### Films that contain rhodium: work function and density of states near the Fermi level

Each row gives the work function and density of states near the Fermi level of one of 6 films that contain rhodium, as calculated with revPBE in SIESTA 5.4.2. The geometries come from a prior relaxation with PBEsol.

<table>
<tr><th>crystal</th><th>crystal structure</th><th>film</th><th>work function (eV)</th><th>DOS within 0.2 eV of the Fermi level (states/eV per atom)</th></tr>
<tr><td>RhPbBi(010)</td><td>Ima2</td><td>6.7 Å</td><td>3.50</td><td>0.416</td></tr>
<tr><td>Al4CuRh(100)</td><td>I422</td><td>12.0 Å</td><td>3.98</td><td>0.434</td></tr>
<tr><td>Rh3Si2(0001)</td><td>P-3m1</td><td>15.1 Å</td><td>4.34</td><td>0.450</td></tr>
<tr><td>TiAlCoRh(110)</td><td>P4mm</td><td>6.4 Å</td><td>4.20</td><td>0.484</td></tr>
<tr><td>RhTe2(100)</td><td>Pnnm</td><td>5.4 Å</td><td>4.44</td><td>0.782</td></tr>
<tr><td>Rh2Sn(010)</td><td>Pnma</td><td>6.3 Å</td><td>4.26</td><td>1.028</td></tr>
</table>

Of all entries, RhTe2(100) has the largest work function, at 4.44 eV, and RhPbBi(010) the smallest, at 3.50 eV. Where the work function is larger, the density of states near the Fermi level is mostly higher too. Rh3Si2(0001) goes against this: its work function is larger than that of TiAlCoRh(110) (4.34 eV against 4.20 eV), yet its density of states near the Fermi level is lower (0.450 states/eV per atom against 0.484 states/eV per atom).